**Computed maximum zone-centre phonon frequency without LO shift, minimum optical phonon frequency, lattice parameter a and band gap for crystals of space group Pmm2 that contain nitrogen**

We tabulate the maximum zone-centre phonon frequency without LO shift, minimum optical phonon frequency, lattice parameter a and band gap for 6 crystals of space group Pmm2 that contain nitrogen. Every entry was calculated. The method is rVV10, and the program is the unnamed code.

```json
[
  {"crystal": "Ga2B2AsN3", "max. phonon at Γ, no LO shift (cm⁻¹)": 1043, "min. optical phonon at Γ (cm⁻¹)": -91, "a (Å)": 3.102, "band gap (eV)": 1.0},
  {"crystal": "GaB3Sb2N2", "max. phonon at Γ, no LO shift (cm⁻¹)": 1336, "min. optical phonon at Γ (cm⁻¹)": -531, "a (Å)": 3.432, "band gap (eV)": 0.0},
  {"crystal": "GaB3As2N2", "max. phonon at Γ, no LO shift (cm⁻¹)": 1378, "min. optical phonon at Γ (cm⁻¹)": -257, "a (Å)": 3.177, "band gap (eV)": 0.2},
  {"crystal": "InB3As2N2", "max. phonon at Γ, no LO shift (cm⁻¹)": 1473, "min. optical phonon at Γ (cm⁻¹)": -435, "a (Å)": 3.298, "band gap (eV)": 0.0},
  {"crystal": "AlGaB2N4", "max. phonon at Γ, no LO shift (cm⁻¹)": 1290, "min. optical phonon at Γ (cm⁻¹)": 28, "a (Å)": 2.797, "band gap (eV)": 2.4},
  {"crystal": "Al2B2AsN3", "max. phonon at Γ, no LO shift (cm⁻¹)": 1105, "min. optical phonon at Γ (cm⁻¹)": 30, "a (Å)": 3.038, "band gap (eV)": 1.1}
]
```

Crystals with a larger band gap mostly have a smaller lattice parameter a. This is a tendency, not a strict rule. The table lists imaginary phonon frequencies as negative numbers. Any imaginary frequency means the structure is unstable as given.